Using RPBE as implemented in VASP 6.6.1, we obtain the mean nearest-neighbour distance, minimum direct gap and density of 7 crystals of three elements, shown in the table.

| crystal | mean nearest-neighbour distance (Å) | minimum direct gap (eV) | density (g/cm³) |
|---|---|---|---|
| AlBO3 (R-3c) | 1.51 | 5.910 | 3.4 |
| LaAlO3 (I4/mcm) | 2.06 | 3.755 | 6.2 |
| TiSiO4 (P-3m1) | 1.71 | 3.159 | 1.9 |
| Ge2N2O (Cmc2_1) | 1.83 | 2.408 | 4.2 |
| BaTiO3 (cubic perovskite) | 2.20 | 1.887 | 5.8 |
| HgPbSe2 (P3m1) | 2.83 | 0.503 | 6.3 |
| YScN2 (P4/mmm) | 2.38 | 0.154 | 5.0 |

The data show a broad trend in which the density is higher where the mean nearest-neighbour distance is larger. The tendency does not hold for YScN2 and LaAlO3. With a mean nearest-neighbour distance of 2.38 Å, YScN2 exceeds LaAlO3 (2.06 Å) in this respect, but its density of 5.0 g/cm³ is lower than that of LaAlO3, which is 6.2 g/cm³. HgPbSe2 has the highest density in the table (6.3 g/cm³), and TiSiO4 has the lowest density (1.9 g/cm³).